Table of density of states near the Fermi level, work function and surface energy for films with (001) faces

For 9 films with (001) faces, the table reports the density of states near the Fermi level, work function and surface energy as calculated with PBEsol in Quantum ESPRESSO.

```
crystal        crystal structure    film  DOS within 0.2 eV of the Fermi level (states/eV per atom)  work function (eV)  surface energy (J/m²)
CaZnAg(001)                 C2/m  10.6 Å                                                       0.59                2.99                  0.714
ScSi(001)                   Cmcm  10.9 Å                                                       0.55                3.75                  1.599
Ta2VSi6(001)                C222  13.0 Å                                                       0.68                4.05                  2.585
AgW2(001)                   Fmmm   6.9 Å                                                       0.96                5.64                  4.034
NiPdSi2(001)              P2_1/m  11.7 Å                                                       0.41                4.61                  1.936
Zr2N(001)                 rutile   6.5 Å                                                       0.93                3.12                  2.446
InP(001)               rock salt  10.9 Å                                                       0.47                4.67                  0.439
CoPdSiGe(001)               P2_1   9.4 Å                                                       0.61                4.67                  1.112
Fe4B3(001)                  C2/c   3.7 Å                                                       0.81                4.59                  3.810
```

Of all entries, AgW2(001) has the highest surface energy (4.034 J/m²) and InP(001) the lowest surface energy (0.439 J/m²). The density of states near the Fermi level and the surface energy mostly rise together: a higher density of states near the Fermi level usually comes with a higher surface energy. Against the trend, the surface energy of CaZnAg(001) is lower than that of NiPdSi2(001), 0.714 J/m² against 1.936 J/m², although its density of states near the Fermi level is higher, 0.59 states/eV per atom against 0.41 states/eV per atom.